For 14 crystals of space group P-6m2 that contain nickel, the degree of spin polarisation near the Fermi level, maximum atomic spin moment and density of states near the Fermi level were computed with VASP using r2SCAN. The values are collected in the table below. The structures used here are those obtained from a preceding relaxation with PBEsol. As for the mean atomic mass, it follows from the formula alone and is not a product of the calculations.

\begin{tabular}{lrrrr}
\hline
crystal & degree of spin polarisation (\%) & mean atomic mass (u) & max. spin moment of an atom (μB) & DOS within 0.2 eV of the Fermi level (states/eV per atom) \\
\hline
Ni3Pd & 81.64 & 70.6 & 0.8 & 1.70 \\
CrNi3 & 36.42 & 57.0 & 0.6 & 1.18 \\
Ni3Cu & 71.31 & 59.9 & 0.7 & 1.08 \\
Co2NiRu & 16.66 & 69.4 & 1.8 & 0.96 \\
Co2NiCu & 68.62 & 60.0 & 1.9 & 0.85 \\
FeCo2Ni & 67.44 & 58.1 & 2.7 & 0.78 \\
Co2NiIr & 55.62 & 92.2 & 2.0 & 0.78 \\
Co3Ni & 66.51 & 58.9 & 1.8 & 0.74 \\
Al2Co3Ni3 & 61.55 & 50.9 & 1.6 & 0.74 \\
Nd2NiSi3 & 1.62 & 71.9 & 2.8 & 0.73 \\
FeNiPt2 & 53.53 & 126.2 & 3.1 & 0.71 \\
LaFeNi4 & 53.49 & 71.6 & 2.9 & 0.70 \\
ZnCo3NiCu3 & 51.05 & 61.4 & 1.8 & 0.67 \\
Mn2CoNiGe2 & 30.33 & 62.1 & 3.4 & 0.53 \\
\hline
\end{tabular}

The highest density of states near the Fermi level in the table, 1.70 states/eV per atom, belongs to Ni3Pd, whereas Mn2CoNiGe2 has the lowest, 0.53 states/eV per atom. A larger maximum atomic spin moment generally goes along with a lower density of states near the Fermi level in this table.

A comparison of FeCo2Ni with ZnCo3NiCu3 runs the other way. With 2.7 μB against 1.8 μB, the maximum atomic spin moment of FeCo2Ni is larger, while its density of states near the Fermi level, 0.78 states/eV per atom against 0.67 states/eV per atom, is higher. In the case of Co2NiCu and Al2Co3Ni3, the trend fails as well. With 1.9 μB, the maximum atomic spin moment of Co2NiCu is larger than that of Al2Co3Ni3 (1.6 μB), whereas the density of states near the Fermi level of Co2NiCu, at 0.85 states/eV per atom, is higher than the 0.74 states/eV per atom of Al2Co3Ni3. The 8 crystals that contain cobalt have a mean density of states near the Fermi level of 0.76 states/eV per atom, compared with 1.02 states/eV per atom for the rest.